Table of Young's modulus and formation energy for crystals of space group P3m1

The table lists Young's modulus and formation energy for 15 crystals of space group P3m1, calculated with PET-OMat-S in UPET.

| crystal | Young's modulus (GPa) | formation energy (eV/atom) |
|---|---|---|
| Cd3SeS2 | 45.3 | -0.633 |
| Fe6Si3SnPb2 | 138.5 | 0.043 |
| Co3IrRu3 | 334.9 | 0.081 |
| TiNbC | 157.0 | -0.568 |
| Al6Sb3As2P | 81.5 | -0.284 |
| Pt2RhIr | 217.0 | 0.023 |
| Co2NiCu | 204.7 | 0.038 |
| MnFeNi9Pt | 230.5 | -0.089 |
| CuAg2Ir3 | 186.9 | 0.198 |
| Zn5Hg3Te8 | 45.6 | -0.337 |
| Al2Ga6AsP7 | 116.1 | -0.446 |
| TiAlInP3 | 61.7 | -0.386 |
| GaIn2As3 | 70.0 | -0.239 |
| Cd5HgSe4S2 | 41.7 | -0.552 |
| MgCd3Te2Se2 | 36.8 | -0.650 |

On the whole, the Young's modulus is higher for crystals whose formation energy is higher. An exception: Zn5Hg3Te8 has a higher formation energy than TiNbC (-0.337 eV/atom against -0.568 eV/atom), yet its Young's modulus is lower (45.6 GPa against 157.0 GPa).